Calculated layer spacing, energy above the bulk and mean nearest-neighbour distance of sheets that contain tungsten

Listed are 11 sheets that contain tungsten and their layer spacing, energy above the bulk and mean nearest-neighbour distance. The calculations used SevenNet-l3i5+D3(BJ) and were carried out in SevenNet.

<table>
<tr><th>crystal</th><th>form</th><th>layer spacing (Å)</th><th>energy above the bulk (J/m²)</th><th>mean nearest-neighbour distance (Å)</th></tr>
<tr><td>WMoS4</td><td>2 layers</td><td>6.027</td><td>0.56</td><td>2.40</td></tr>
<tr><td>W2Se3S</td><td>2 layers</td><td>6.374</td><td>0.53</td><td>2.48</td></tr>
<tr><td>V2WMoO10</td><td>2 layers</td><td>4.286</td><td>0.77</td><td>1.75</td></tr>
<tr><td>WMoSe2S2</td><td>2 layers</td><td>6.199</td><td>0.57</td><td>2.45</td></tr>
<tr><td>WMo2Se3S3</td><td>2 layers</td><td>6.097</td><td>0.58</td><td>2.45</td></tr>
<tr><td>WMo2Se2S4</td><td>2 layers</td><td>6.070</td><td>0.57</td><td>2.43</td></tr>
<tr><td>WMoTeSe3</td><td>2 layers</td><td>6.439</td><td>0.64</td><td>2.57</td></tr>
<tr><td>W2MoS6</td><td>2 layers</td><td>5.948</td><td>0.57</td><td>2.40</td></tr>
<tr><td>W3MoSe2S6</td><td>2 layers</td><td>6.043</td><td>0.58</td><td>2.43</td></tr>
<tr><td>WS2</td><td>4 layers</td><td>6.065</td><td>0.56</td><td>2.41</td></tr>
<tr><td>WMoSe4</td><td>2 layers</td><td>6.344</td><td>0.58</td><td>2.54</td></tr>
</table>

In most pairs of crystals, the one with the larger layer spacing also has the larger mean nearest-neighbour distance. Not every crystal fits. W2Se3S has the larger layer spacing (6.374 Å, against 6.344 Å for WMoSe4) but the smaller mean nearest-neighbour distance (2.48 Å, against 2.54 Å). The layer spacing is largest for WMoTeSe3, at 6.439 Å, and smallest for V2WMoO10, at 4.286 Å.